Using CP2K 2026.2 at the rev-vdW-DF2 level, the lattice parameter a and band gap were worked out for 8 crystals of space group P-42m, as the table shows. The average atomic mass came from the formula alone, not from the calculations.

| crystal | a (Å) | band gap (eV) | mean atomic mass (u) |
|---|---|---|---|
| Al2GaInN4 | 4.5963 | 1.743 | 36.82 |
| YAl2InN4 | 4.7028 | 1.223 | 39.21 |
| Si6SnC | 5.3775 | 0.000 | 37.40 |
| Cu2WS4 | 5.4203 | 1.284 | 62.74 |
| Si6GeSn | 5.6442 | 0.242 | 44.98 |
| Si6SnPb | 5.7819 | 0.000 | 61.80 |
| TaCuAg2Te4 | 6.4015 | 1.130 | 121.33 |
| MgCd5As4 | 6.4389 | 0.000 | 88.60 |

Broadly, the crystals with the larger lattice parameters a were also those with the higher mean atomic masses. Not every pair followed this tendency. Si6SnC had the larger lattice parameter a (5.3775 Å against 4.7028 Å for YAl2InN4), yet its mean atomic mass was lower: 37.40 u against 39.21 u.